Change in volume per atom, substitution energy and distance to the site's neighbours for a set of point defects in crystals that contain carbon

The table lists the change in volume per atom, substitution energy and distance to the site's neighbours of 8 point defects in crystals that contain carbon, calculated with MACE-MPA-0 in MACE 0.3.16.

```
crystal  crystal structure                      defect  change in volume (%)  substitution energy (eV)  mean distance to neighbours (Å)
TiTa2C3              P-3m1   N-doped, cell of 24 atoms                 -0.36                    -1.235                           2.2237
TaSiC2                P3m1  Nb-doped, cell of 48 atoms                  0.07                     0.060                           2.1425
TaSi3C4               P3m1  Nb-doped, cell of 32 atoms                  0.07                     0.040                           2.1494
NbSiC2              P6_3mc  Ga-doped, cell of 32 atoms                  0.30                     1.143                           2.0733
Sn5C3                P-43m  Bi-doped, cell of 32 atoms                  0.40                     0.776                           2.7540
HfSiC2                 R3m  Al-doped, cell of 28 atoms                  1.39                     0.031                           2.1978
LiC6                P6/mmm   B-doped, cell of 28 atoms                  3.87                    -0.599                           1.4909
LaB4C2                Amm2   S-doped, cell of 28 atoms                 13.14                     2.115                           2.5897
```

No clear link between distance to the site's neighbours and substitution energy appears in these data. All defects are neutral. Their energies assume that atoms are exchanged with the pure elements.